### Table of minimum direct gaps for crystals of space group Pmm2

For 9 crystals of space group Pmm2, the table shows the minimum direct gaps. These were obtained from HSE06@PBE calculations in GPAW 26.7.0. These calculations start from structures relaxed with PBE. The mean atomic mass depends only on the formula, not on the calculations.

```
crystal      minimum direct gap (eV)  mean atomic mass (u)
NaLaZr2O6                       5.77                    44
WSnO5                           3.39                    55
ZrHf3Se8                        1.14                   105
Ta3SbO10                        3.23                    59
ZrWO5                           3.46                    51
MgZn2HgSe4                      1.53                    84
Mg2Cd2TeSe3                     1.74                    80
SrHf2PbO6                       4.77                    75
Ta3NbO10                        4.28                    57
```

Most crystals with a larger minimum direct gap have a lower mean atomic mass. The rule is not strict. SrHf2PbO6 and WSnO5 go against this tendency. The minimum direct gap of SrHf2PbO6 is larger, 4.77 eV against 3.39 eV. Yet its mean atomic mass is higher, 75 u against 55 u. At the top of the range in minimum direct gap stands NaLaZr2O6, with 5.77 eV. At the bottom stands ZrHf3Se8, with 1.14 eV. Among the crystals, 3 contain selenium. Their mean minimum direct gap is 1.47 eV, against 4.15 eV for the rest.